Minimum optical phonon frequency, maximum zone-centre phonon frequency without LO shift, formation energy and Debye temperature across a set of crystals that contain scandium

The table below lists the minimum optical phonon frequency, maximum zone-centre phonon frequency without LO shift, formation energy and Debye temperature of 11 crystals that contain scandium, which I calculated with MACE-MPA-0 in MACE.

| crystal | min. optical phonon at Γ (cm⁻¹) | max. phonon at Γ, no LO shift (cm⁻¹) | formation energy (eV/atom) | elastic Debye temperature (K) |
|---|---|---|---|---|
| YSc3AlN5 (R3m) | 112 | 649 | −1.6798 | 778.3 |
| Y3Sc2In3O12 (R3) | 100 | 619 | −2.9266 | 471.1 |
| YSc2Al2N5 (R-3m) | 96 | 668 | −1.5069 | 769.9 |
| YSc2N3 (Cmcm) | 92 | 578 | −1.8267 | 769.0 |
| Sc2GaInO6 (Cm) | 92 | 664 | −2.6881 | 445.3 |
| YSc2In2N5 (Imm2) | 89 | 560 | −0.9946 | 577.4 |
| ScTaO4 (C2/m) | 65 | 827 | −3.3644 | 436.1 |
| ScMnAu4 (C2/m) | 59 | 219 | −0.4524 | 232.3 |
| Sc2AlGaP4 (P3m1) | 18 | 389 | −0.6827 | 323.5 |
| ScZnTl (P6_3/mmc) | −66 | 205 | −0.2188 | 272.5 |
| Sc2CdSnO6 (P-6m2) | −215 | 606 | −2.3306 | 280.7 |

There was a general tendency for a higher minimum optical phonon frequency to go with a higher Debye temperature. This did not hold for Y3Sc2In3O12 compared with YSc2N3. With a higher minimum optical phonon frequency of 100 cm⁻¹ against 92 cm⁻¹, Y3Sc2In3O12 still had a lower Debye temperature, 471.1 K against 769.0 K. The lowest minimum optical phonon frequency belonged to Sc2CdSnO6 (−215 cm⁻¹) and the highest minimum optical phonon frequency to YSc3AlN5 (112 cm⁻¹).

Negative entries in the phonon frequency table were imaginary frequencies. Where they appeared, the structure was not stable in the form that was computed.